Worked example: volume per atom and minimum optical phonon frequency of crystals of space group Immm

For this exercise we take 15 crystals of space group Immm and tabulate their volume per atom and minimum optical phonon frequency, values that were calculated with MACE-MPA-0 using MACE.

\begin{tabular}{lrr}
\hline
crystal & volume per atom (Å³) & min. optical phonon at Γ (cm⁻¹) \\
\hline
Si3GeO8 & 8.49 & 214.6 \\
WMo3Si8 & 13.56 & 138.6 \\
SiGeSn2O8 & 10.65 & 103.1 \\
Mn2Ru3 & 13.23 & 98.3 \\
Zr2VN3 & 11.28 & 92.5 \\
Sc2GaN3 & 10.85 & 73.3 \\
Hf2GeSnO8 & 11.94 & 66.3 \\
CoPt2Si6 & 15.24 & 63.6 \\
TiTaSi2 & 15.10 & 49.7 \\
HgPb2Se3 & 28.14 & -33.8 \\
Sn5SeS4 & 25.69 & -80.2 \\
SiSn3Se8 & 26.73 & -120.0 \\
Ti2MoSnO8 & 11.63 & -126.1 \\
Zr2TiO6 & 10.78 & -141.8 \\
Zr2GeO6 & 10.76 & -203.0 \\
\hline
\end{tabular}

The volume per atom is largest for HgPb2Se3, at 28.14 Å³, and smallest for Si3GeO8, at 8.49 Å³. No clear connection between the volume per atom and the minimum optical phonon frequency can be read from these values. The table reports phonon frequencies, and the negative ones deserve a word of explanation. By convention they mark imaginary frequencies, which show that the structure would not remain stable in this form. Whether every crystal in the list can be made is not something these calculations reveal, and some of them exist only on paper.